Density of states near the Fermi level, elastic constant C33 and elastic constant C44 calculated for crystals that contain arsenic

The 6 crystals that contain arsenic in the table below were treated with LDA in VASP 6.6.1, and their calculated density of states near the Fermi level, elastic constant C33 and elastic constant C44 are listed.

| crystal | structure | DOS within 0.2 eV of the Fermi level (states/eV per atom) | C33 (GPa) | C44 (GPa) |
|---|---|---|---|---|
| GaInSbAs | P3m1 | 0.12 | 120.5 | 23.1 |
| Ga3SbAsP | P3m1 | 0.03 | 146.5 | 36.8 |
| Be2CuAs2 | P-3m1 | 0.28 | 186.6 | 35.0 |
| Ga3As2N | P3m1 | 0.09 | 193.7 | 41.9 |
| MoAs | I4_1md | 0.69 | 270.4 | 86.2 |
| WAs | I4_1md | 0.62 | 281.0 | 83.5 |

Crystals with a higher elastic constant C33 generally have a higher elastic constant C44 as well. Be2CuAs2 and Ga3SbAsP depart from this pattern: with 186.6 GPa against 146.5 GPa, Be2CuAs2 has the higher elastic constant C33, yet its elastic constant C44 of 35.0 GPa is lower than the 36.8 GPa found for Ga3SbAsP. The 3 crystals that contain gallium have a mean elastic constant C33 of 153.6 GPa, compared with 246.0 GPa for the remainder.